### Computed values of maximum shift of a host atom, defect formation energy and outward shift of the neighbours for germanium vacancies

The following values of maximum shift of a host atom, defect formation energy and outward shift of the neighbours were computed for 11 germanium vacancies. All calculations were performed with PBEsol in GPAW.

```
crystal,crystal structure,defect,max. shift of a host atom (Å),defect formation energy (eV),mean outward shift of neighbours (Å)
Ge,I4_1/amd,"Ge vacancy, +0.5% biaxial strain in the (001) plane, cell of 31 atoms",0.4,2.55,-0.382
SiGe2,C2/m,"Ge vacancy (site 3 of 4), cell of 35 atoms",2.1,2.60,-0.582
Ge3As4,P31c,"Ge vacancy (site 2 of 2), cell of 27 atoms",2.2,0.69,-0.617
Si5Ge,Imm2,"Ge vacancy, cell of 29 atoms",0.6,3.51,-0.338
Si4Ge,R3m,"Ge vacancy (site 1 of 2), cell of 29 atoms",0.7,3.35,-0.388
SiGe,C2/m,"Ge vacancy (next to 2 Ge and 2 Si), cell of 31 atoms",0.4,3.04,-0.357
Si4Ge3Sn,P3m1,"Ge vacancy (next to 4 Ge), cell of 31 atoms",0.3,2.22,-0.214
GeO2,Pnnm,"Ge vacancy, −1% biaxial strain in the (100) plane, cell of 23 atoms",0.1,11.74,0.052
Si7Ge5,Cm,"Ge vacancy (site 2 of 5), cell of 35 atoms",0.7,3.38,-0.355
Ti3Co3SiGe2,P-6,"Ge vacancy (next to 6 Co and 3 Ti), cell of 26 atoms",0.5,2.80,-0.216
SiGe3,P-6m2,"Ge vacancy (site 3 of 3), cell of 31 atoms",0.4,2.12,-0.323
```

A tendency can be seen in the table: where the outward shift of the neighbours is larger, the maximum shift of a host atom is usually smaller. The trend does not hold for the Ge vacancy in Si5Ge and the Ge vacancy in Ge: although the Ge vacancy in Si5Ge has the larger outward shift of the neighbours of the two (-0.338 Å against -0.382 Å), its maximum shift of a host atom of 0.6 Å is larger than the 0.4 Å of the Ge vacancy in Ge. The outward shift of the neighbours ranges from -0.617 Å for the Ge vacancy in Ge3As4 to 0.052 Å for the Ge vacancy in GeO2.

All defects are taken as neutral. Their energies refer to atoms exchanged with the pure elements.